For 15 crystals of two elements the density, mean nearest-neighbour distance and formation energy were computed with LDA, using GPAW, and the results are listed below.

| crystal | structure | density (g/cm³) | mean nearest-neighbour distance (Å) | formation energy (eV/atom) |
|---|---|---|---|---|
| GaS | R3m | 4.1 | 2.33 | −0.7258 |
| AlAg | NiAs type | 7.1 | 2.74 | −0.0870 |
| SiSn | P-6m2 | 4.7 | 2.46 | 0.1177 |
| Mg5Al3 | C2 | 2.2 | 2.94 | 0.0236 |
| TaAl | WC type | 10.5 | 2.83 | −0.1691 |
| ZrSe2 | P4_2/nmc | 6.1 | 2.65 | −1.1283 |
| VN | rock salt | 6.5 | 2.02 | −1.3733 |
| LiF | rock salt | 2.8 | 1.97 | −3.1305 |
| NbAl3 | I4/mmm | 4.7 | 2.68 | −0.4352 |
| ZnO | zinc blende | 6.0 | 1.94 | −1.7036 |
| RhPb | CsCl type | 14.4 | 2.85 | 0.0890 |
| GeO2 | rutile | 6.3 | 1.88 | −2.0396 |
| Nb6C5 | C2/m | 8.0 | 2.12 | −0.7263 |
| ScIn3 | Cu3Au type | 7.7 | 3.10 | −0.4177 |
| ScAs | rock salt | 5.2 | 2.68 | −1.4659 |

Crystals with a higher formation energy tend to have a larger mean nearest-neighbour distance as well, though this is a tendency rather than a strict rule. An example that does not fit is SiSn against ScIn3: 0.1177 eV/atom against −0.4177 eV/atom in formation energy, but 2.46 Å against 3.10 Å in mean nearest-neighbour distance, so the mean nearest-neighbour distance of SiSn is smaller. Of all the entries, ScIn3 comes out with the largest mean nearest-neighbour distance (3.10 Å) and GeO2 with the smallest (1.88 Å).